For 9 films with (110) faces that contain oxygen, we calculated the minimum direct gap, surface energy, ionisation energy and electron affinity with PBEsol in VASP, and the results are collected in the table below.

```
crystal         crystal structure    film  minimum direct gap (eV)  surface energy (J/m²)  ionisation energy (eV)  electron affinity (eV)
MgZnO2(110)                P4/mmm   6.4 Å                    2.613                  0.871                   4.530                    3.36
LaSO(110)                    Cmce  10.7 Å                    1.891                  0.969                   3.539                    1.78
Mg2ZnCdO4(110)               P4mm   4.4 Å                    1.975                  0.736                   5.040                    3.56
YVO4(110)                I4_1/amd   5.0 Å                    3.133                  0.781                   7.576                    4.44
Mg2P2O7(110)                 C2/m   5.0 Å                    4.615                  0.653                   7.325                    2.74
Ti2N2O(110)                Cmc2_1  20.5 Å                    2.100                  1.208                   4.659                    2.59
ScPO4(110)               I4_1/amd   9.3 Å                    4.282                  0.897                   7.876                    3.60
SiO2(110)                  C222_1   4.4 Å                    5.485                  0.573                   8.372                    2.89
TaGaO4(110)              I4_1/amd   4.5 Å                    2.580                  0.980                   8.021                    5.50
```

Across the table, ionisation energy and minimum direct gap broadly rise together. Exceptions do occur. TaGaO4(110) has a higher ionisation energy than Mg2P2O7(110) (8.021 eV against 7.325 eV), yet its minimum direct gap is smaller (2.580 eV against 4.615 eV). Although their ionisation energies are almost equal, 7.876 eV for ScPO4(110) and 8.021 eV for TaGaO4(110), the minimum direct gaps differ markedly: 4.282 eV against 2.580 eV.